**Calculated minimum direct gap and formation energy of crystals that contain titanium**

This page gathers minimum direct gap and formation energy for 9 crystals that contain titanium. None of these numbers are measured. They come from PBE+D3(BJ) calculations run in GPAW. The mean atomic mass in the table is not a calculated result. It follows directly from the formula.

<table>
<tr><th>crystal</th><th>structure</th><th>minimum direct gap (eV)</th><th>mean atomic mass (u)</th><th>formation energy (eV/atom)</th></tr>
<tr><td>TiCu2P2Cl2</td><td>Fmm2</td><td>0.581</td><td>44</td><td>-0.401</td></tr>
<tr><td>TiSn4Se2S8</td><td>P3m1</td><td>0.191</td><td>62</td><td>-0.659</td></tr>
<tr><td>ZrTiSn2S8</td><td>P2</td><td>0.281</td><td>53</td><td>-0.988</td></tr>
<tr><td>HfTiS6</td><td>Pm</td><td>0.651</td><td>52</td><td>-1.247</td></tr>
<tr><td>ZrTiS6</td><td>Pm</td><td>0.637</td><td>41</td><td>-1.263</td></tr>
<tr><td>ZrHfTiS6</td><td>P3m1</td><td>0.354</td><td>57</td><td>-1.583</td></tr>
<tr><td>Hf2TiS6</td><td>P-3m1</td><td>0.400</td><td>66</td><td>-1.589</td></tr>
<tr><td>Hf3TiS8</td><td>P-3m1</td><td>0.483</td><td>70</td><td>-1.620</td></tr>
<tr><td>Ti2CO2</td><td>I-4m2</td><td>0.906</td><td>28</td><td>-1.746</td></tr>
</table>

If you compare pairs of crystals, the one with the larger minimum direct gap mostly has the lower mean atomic mass. Compare Hf3TiS8 with ZrTiSn2S8: Hf3TiS8 has a larger minimum direct gap (0.483 eV versus 0.281 eV), and still its mean atomic mass of 70 u is higher than the 53 u of ZrTiSn2S8. Ti2CO2 comes out on top in minimum direct gap, at 0.906 eV, while TiSn4Se2S8 sits at the bottom with 0.191 eV.